Below you will find 10 crystals of space group R-3m. Their net spin moment per atom, density of states near the Fermi level and degree of spin polarisation near the Fermi level were computed with PBEsol in Quantum ESPRESSO.

| crystal | net moment per atom (μB) | DOS within 0.2 eV of the Fermi level (states/eV per atom) | degree of spin polarisation (%) |
|---|---|---|---|
| Fe2Ni3S2 | 1.07 | 1.0 | 70 |
| Mn2NF | 0.98 | 0.7 | 1 |
| Co3Cu4 | 0.69 | 0.9 | 64 |
| TaCrN2 | 0.44 | 0.5 | 4 |
| TiCr4C5 | 0.43 | 0.8 | 42 |
| InCo | 0.43 | 0.9 | 59 |
| Hf3Cr2N5 | 0.38 | 0.3 | 30 |
| Ta4CrC5 | 0.18 | 0.3 | 13 |
| Ni2Cu3 | 0.14 | 0.9 | 55 |
| Ti4FeNiIr2 | 0.03 | 0.8 | 18 |

The degree of spin polarisation near the Fermi level ranges from 1 % for Mn2NF up to 70 % for Fe2Ni3S2. On the whole, a higher degree of spin polarisation near the Fermi level goes with a higher density of states near the Fermi level in this table. Expect some exceptions. An example that breaks the pattern: Hf3Cr2N5 (degree of spin polarisation near the Fermi level 30 %, density of states near the Fermi level 0.3 states/eV per atom) and Mn2NF (degree of spin polarisation near the Fermi level 1 %, density of states near the Fermi level 0.7 states/eV per atom). Although the degree of spin polarisation near the Fermi level of Hf3Cr2N5 is higher, its density of states near the Fermi level is lower. Taking only the 3 crystals that contain nitrogen, the mean degree of spin polarisation near the Fermi level comes to 12 %. The rest of the table gives 46 %.